Table of change in volume per atom, density of states near the Fermi level and distance to the site's neighbours: point defects in crystals that contain silicon

This table collects 9 point defects in crystals that contain silicon. Their change in volume per atom, density of states near the Fermi level and distance to the site's neighbours were calculated with the unnamed code at the r2SCAN level.

| crystal | crystal structure | defect | change in volume (%) | DOS within 0.4 eV of the Fermi level (states/eV per atom) | mean distance to neighbours (Å) |
|---|---|---|---|---|---|
| BaSi2 | CdI2 type | 25% Sc | −7.0 | 0.292 | 3.08 |
| Ti4Si5Ge3 | C2 | 20% Sb | 6.0 | 0.312 | 2.80 |
| Pt2Si | P-62m | 16.7% Ni | −2.9 | 0.267 | 2.72 |
| HfSi | Pnma | Nb-doped, cell of 32 atoms | −0.7 | 0.267 | 2.72 |
| Si7Sn5 | Cm | 7.14% As | 0.7 | 0.148 | 2.69 |
| WSi2 | I4/mmm | Pd-doped, cell of 27 atoms | 0.8 | 0.153 | 2.64 |
| Si2Sn | C2/m | 12.5% As | −1.3 | 0.164 | 2.61 |
| Si13C3 | Pm | 7.69% Sb | 6.6 | 0.164 | 2.51 |
| CoNi4Si10 | Immm | 12.5% Cu | 1.4 | 0.221 | 2.38 |

Looking at density of states near the Fermi level and distance to the site's neighbours side by side, most crystals with a higher density of states near the Fermi level also show a larger distance to the site's neighbours. One exception is CoNi4Si10 with 12.5% Cu. Its density of states near the Fermi level is higher than that of Si7Sn5 with 7.14% As (0.221 states/eV per atom against 0.148 states/eV per atom), yet its distance to the site's neighbours is smaller (2.38 Å against 2.69 Å). The density of states near the Fermi level spans from 0.148 states/eV per atom for Si7Sn5 with 7.14% As up to 0.312 states/eV per atom for Ti4Si5Ge3 with 20% Sb.